Ionisation energy and band gap of single layers

We ran TPSS calculations in VASP for 10 single layers, and the table gives their ionisation energy and band gap. Before these calculations, the structures were relaxed with rev-vdW-DF2.

```
crystal   ionisation energy (eV)  band gap (eV)
SnSb2Te4                   4.890          0.665
TlAuI4                     6.012          0.811
Sb2Se3                     5.245          0.873
CoCl2                      6.582          0.992
WTe2                       4.745          1.118
GeS                        4.973          1.694
WMoS4                      5.863          1.782
CrBr3                      6.485          1.867
GeSn3O4                    5.467          2.910
BN                         5.791          4.811
```

In this table, the ionisation energy and the band gap are not related in any clear way. Of all entries, CoCl2 has the highest ionisation energy (6.582 eV) and WTe2 the lowest ionisation energy (4.745 eV). Compare WMoS4 and BN. Their ionisation energies are nearly equal (5.863 eV against 5.791 eV), yet the band gap of WMoS4 is 1.782 eV and that of BN is 4.811 eV.